For 11 crystals that contain iron, the volume per atom and entropy at 298 K were calculated at the PBEsol level using VASP. The results are collected in the following table.

| crystal | volume per atom (Å³) | entropy at 298 K (J/(K·mol of atoms)) |
|---|---|---|
| Mg2FeH6 (Fm-3m) | 7.066 | 9.9 |
| Ti4FeRe3 (Im-3m) | 14.194 | 28.4 |
| FeSeS (Pmn2_1) | 14.448 | 21.2 |
| VFeSb (half-Heusler) | 15.614 | 27.0 |
| SrFe2P2 (I4/mmm) | 15.853 | 25.0 |
| FeSe2 (Pnnm) | 15.915 | 25.5 |
| SrCaFe4As4 (Cmmm) | 16.465 | 29.2 |
| NaFeAs (P4/nmm) | 17.065 | 29.4 |
| SrFe2As2 (I4/mmm) | 17.394 | 31.1 |
| Nb4Fe3RuSb4 (P-43m) | 17.567 | 28.5 |
| Zr2Fe (I4/mcm) | 17.960 | 35.7 |

The volume per atom and the entropy at 298 K tend to rise together: where the volume per atom is larger, the entropy at 298 K is usually higher too. An exception: SrFe2P2 has a larger volume per atom than Ti4FeRe3 (15.853 Å³ and 14.194 Å³), but the entropy at 298 K of SrFe2P2, 25.0 J/(K·mol of atoms), is lower than that of Ti4FeRe3, 28.4 J/(K·mol of atoms).